## Calculated band gaps of crystals that contain chlorine

We calculate the band gaps of 10 crystals that contain chlorine. We use r2SCAN and run the calculations in VASP. The table below shows the results. We take the structures as relaxed with PBEsol. The mean atomic mass is not a calculated result. It follows from the formula alone. Keep in mind that calculations of this kind cannot tell us whether every crystal here can be made. Some are only known on paper.

```
crystal      structure  mean atomic mass (u)  band gap (eV)
LiCl          wurtzite                    21          6.720
K2BrCl            R-3m                    48          5.285
Cs3LiIBrCl2     P4/mmm                    85          4.113
SrBiClO2          Cmcm                    73          3.845
K2SnCl6          Fm-3m                    46          2.903
Cs2Pb2BrCl5       Cmmm                    94          2.341
Cs2AgSbCl6       Fm-3m                    71          1.518
Cs2LiSbCl6      P4/mmm                    61          1.153
CsGeI2Cl          Pmm2                    99          0.822
CsAuICl2          Fmmm                   106          0.000
```

The band gap ranges from 0.000 eV for CsAuICl2 to 6.720 eV for LiCl. As a rule, a higher mean atomic mass comes with a smaller band gap. The rule is a tendency, not a law. An exception is Cs3LiIBrCl2 against Cs2LiSbCl6: Cs3LiIBrCl2 has the higher mean atomic mass of the two (85 u against 61 u), yet its band gap of 4.113 eV is larger than that of Cs2LiSbCl6 (1.153 eV). The 6 crystals that contain caesium have a mean band gap of 1.658 eV. The others have a mean of 4.688 eV.